## Crystals of four elements and their calculated density, band gap and mean nearest-neighbour distance

Gathered in the table are 12 crystals of four elements, together with their density, band gap and mean nearest-neighbour distance as calculated with the unnamed code using r2SCAN0.

```
crystal      structure  density (g/cm³)  band gap (eV)  mean nearest-neighbour distance (Å)
Mg2Cd2TeS3          Cm              4.0            2.8                               2.5133
Ca2TiPtO6         I4/m              6.2            3.6                               2.0255
Sr2TiPtO6         I4/m              7.2            3.7                               2.0705
Ca3NbVO8            Cm              3.7            6.4                               1.8758
Ti2PdPtGe2       P-4m2              8.8            1.9                               2.5473
LaYV2O8            I-4              5.1            5.7                               1.8221
Al2GaAg3Se6         C2              5.2            2.5                               2.4656
Mg2Cd2Te3S          Cm              4.6            3.0                               2.6461
GaAgHg2Te4       I-42m              7.0            1.4                               2.6954
MgCdTeS             Cm              4.3            3.1                               2.5622
Ga3CuAs2Se2      P-4m2              5.5            1.9                               2.4253
Zn2GaAgTe4       I-42m              5.8            2.6                               2.6452
```

Of the crystals in the table, GaAgHg2Te4 has the largest mean nearest-neighbour distance, at 2.6954 Å, while LaYV2O8 has the smallest, at 1.8221 Å. On the whole, the mean nearest-neighbour distance and the band gap move in opposite directions: where the mean nearest-neighbour distance is larger, the band gap is usually smaller. One pair that goes against it is Mg2Cd2Te3S and Ga3CuAs2Se2. Although Mg2Cd2Te3S has the larger mean nearest-neighbour distance, 2.6461 Å compared with 2.4253 Å, its band gap of 3.0 eV is larger than the 1.9 eV of Ga3CuAs2Se2.

Some of the crystals considered here exist only on paper, and calculations of this kind do not reveal whether all of them can be made.